For each of 9 crystals of three elements, the table gives the effective hole mass, minimum direct gap and effective electron mass as calculated with PBE+SOC in SIESTA. All structures were relaxed with PBE before these calculations.

```
crystal                    hole mass (mₑ)  minimum direct gap (eV)  electron mass (mₑ)
Al4Sb3As (P-43m)                     0.15                     0.77               0.174
GaB3P4 (P-43m)                       0.25                     0.41               0.254
Cd4SeS3 (R3m)                        0.29                     0.70               0.102
Zn4SeS3 (R3m)                        0.37                     1.57               0.152
SiPbO3 (cubic perovskite)            0.48                     2.96               0.280
Be2Cd3S5 (R3m)                       0.52                     1.75               0.203
AlGa3O6 (Cm)                         3.64                     2.40               0.259
KAlF4 (I-4m2)                        4.06                     6.36               0.597
KScF4 (I-4m2)                        4.09                     6.05               2.401
```

The largest effective electron mass belongs to KScF4 and the smallest effective electron mass to Cd4SeS3. Where the minimum direct gap is larger, the effective electron mass is mostly larger too. Compare Zn4SeS3 with GaB3P4: the minimum direct gap is 1.57 eV against 0.41 eV, so larger for Zn4SeS3, while the effective electron mass of Zn4SeS3 is smaller, 0.152 mₑ against 0.254 mₑ.